Hydrogen interstitials in crystals that contain silicon and their maximum gap near the Fermi level and maximum shift of a host atom

The table contains 20 hydrogen interstitials in crystals that contain silicon. For each crystal it shows the maximum gap near the Fermi level and maximum shift of a host atom, calculated with r2SCAN in VASP.

```
crystal     crystal structure                            defect  max. gap near the Fermi level (eV)  max. shift of a host atom (Å)
Si                   P6_3/mmc  H interstitial, cell of 37 atoms                                0.20                           0.42
Si5Ge3                   Amm2  H interstitial, cell of 33 atoms                                0.41                           0.47
SiGe2C3                    Cm  H interstitial, cell of 37 atoms                                0.53                           0.10
Si2Ge                    Imm2  H interstitial, cell of 31 atoms                                0.57                           0.46
Si3GeSn2N8                 Pm  H interstitial, cell of 29 atoms                                0.65                           0.52
Sr2Si                    Pnma  H interstitial, cell of 25 atoms                                0.81                           0.42
MgSiAs2O8                Amm2  H interstitial, cell of 25 atoms                                0.86                           0.48
Ti5SiN8                   I-4  H interstitial, cell of 29 atoms                                1.28                           0.12
HfSiC2                    R3m  H interstitial, cell of 29 atoms                                1.55                           0.14
SiC                      P3m1  H interstitial, cell of 41 atoms                                1.84                           0.14
HfSiGeSnO8              I-4m2  H interstitial, cell of 25 atoms                                2.83                           0.46
SiGe3O8                  C2/m  H interstitial, cell of 37 atoms                                3.10                           0.18
BeSiN2                  I-42d  H interstitial, cell of 33 atoms                                3.19                           0.62
LiSi2N3                Cmc2_1  H interstitial, cell of 37 atoms                                3.31                           0.51
BaTiSi3O9               P-6c2  H interstitial, cell of 29 atoms                                3.67                           0.30
ZnSiO3                    R32  H interstitial, cell of 41 atoms                                3.83                           0.39
Ga2Si2O7                 C2/m  H interstitial, cell of 34 atoms                                3.95                           0.89
Si3SnO8                  Cmmm  H interstitial, cell of 25 atoms                                4.36                           0.21
Si3N4                   I-43d  H interstitial, cell of 29 atoms                                4.65                           0.09
SiO2                       C2  H interstitial, cell of 25 atoms                                4.87                           0.01
```

Among these crystals, the maximum shift of a host atom ranges from 0.01 Å for the H interstitial in SiO2 to 0.89 Å for the H interstitial in Ga2Si2O7. In this table, the maximum gap near the Fermi level and the maximum shift of a host atom show no clear relation.